Below are 12 hydrogen interstitials. The density of states near the Fermi level and defect formation energy shown for them are LDA results from VASP.

| crystal | crystal structure | defect | DOS within 0.4 eV of the Fermi level (states/eV per atom) | defect formation energy (eV) |
|---|---|---|---|---|
| La2NiSi3 | P-6m2 | H interstitial, cell of 25 atoms | 0.655 | −0.65 |
| MgCuO2 | I4_1/amd | H interstitial, cell of 33 atoms | 0.323 | −0.30 |
| Co | fcc | H interstitial, cell of 28 atoms | 1.274 | −0.29 |
| TiNbAlC | P-3m1 | H interstitial, cell of 33 atoms | 0.319 | −0.29 |
| Nb2GaC | P6_3/mmc | H interstitial, cell of 33 atoms | 0.375 | 0.04 |
| PdPTe | Cm | H interstitial, cell of 25 atoms | 0.391 | 0.11 |
| MnRhP4 | P2/m | H interstitial, cell of 25 atoms | 0.249 | 0.30 |
| PbGeO3 | cubic perovskite | H interstitial, cell of 41 atoms | 0.028 | 0.37 |
| MgB2 | P6/mmm | H interstitial, cell of 25 atoms | 0.199 | 0.45 |
| Cu3Au3Sn2 | Amm2 | H interstitial, cell of 33 atoms | 0.277 | 0.52 |
| Ge3Sn | P3m1 | H interstitial, cell of 33 atoms | 0.171 | 0.88 |
| ZrTaC2 | R-3m | H interstitial, cell of 29 atoms | 0.269 | 1.09 |

In the table, the H interstitial in ZrTaC2 has the highest defect formation energy. That value is 1.09 eV. At the other end sits the H interstitial in La2NiSi3, with −0.65 eV. Now compare the density of states near the Fermi level with the defect formation energy. Crystals whose density of states near the Fermi level is higher mostly have a lower defect formation energy. This is a tendency, not a strict rule. Compare the H interstitial in ZrTaC2 with the H interstitial in PbGeO3. The density of states near the Fermi level is 0.269 states/eV per atom for the H interstitial in ZrTaC2 and 0.028 states/eV per atom for the H interstitial in PbGeO3. The defect formation energy is 1.09 eV for the H interstitial in ZrTaC2 and 0.37 eV for the H interstitial in PbGeO3. So here the trend breaks, since the defect formation energy of the H interstitial in ZrTaC2 is higher.

These are neutral defects. Their energies count atoms as exchanged with the pure elements.